# Formation energy and band gap of crystals of space group C2

For 10 crystals of space group C2, formation energy and band gap were calculated with PBE, using GPAW 26.7.0. The table gives the results.

<table>
<tr><th>crystal</th><th>formation energy (eV/atom)</th><th>band gap (eV)</th></tr>
<tr><td>TiTaSi2Ge2</td><td>-0.3907</td><td>0.000</td></tr>
<tr><td>HfSiSn2O8</td><td>-2.0992</td><td>3.121</td></tr>
<tr><td>Mg2Ge2As3P</td><td>-0.2873</td><td>0.799</td></tr>
<tr><td>PdPt5Si3</td><td>-0.6814</td><td>0.000</td></tr>
<tr><td>Al7As4P3</td><td>-0.5467</td><td>1.506</td></tr>
<tr><td>CdSi2GeO7</td><td>-2.0431</td><td>2.841</td></tr>
<tr><td>Si4GeSn2CO16</td><td>-1.9528</td><td>3.155</td></tr>
<tr><td>Sc2Ta2AlGa3Si4</td><td>-0.2748</td><td>0.000</td></tr>
<tr><td>HfCdSi2O7</td><td>-2.6272</td><td>3.637</td></tr>
<tr><td>Zn7Cu3</td><td>-0.0650</td><td>0.000</td></tr>
</table>

Split the table into the 4 crystals that contain oxygen and the rest. The mean band gap is 3.188 eV in the first group and 0.384 eV in the second. The table shows a tendency: a higher formation energy goes mostly with a smaller band gap. The tendency does not always hold. For Mg2Ge2As3P, the formation energy is higher than for PdPt5Si3 (-0.2873 eV/atom against -0.6814 eV/atom), and still its band gap is larger (0.799 eV against 0.000 eV). Calculated with PBE, band gaps are mostly smaller than measured.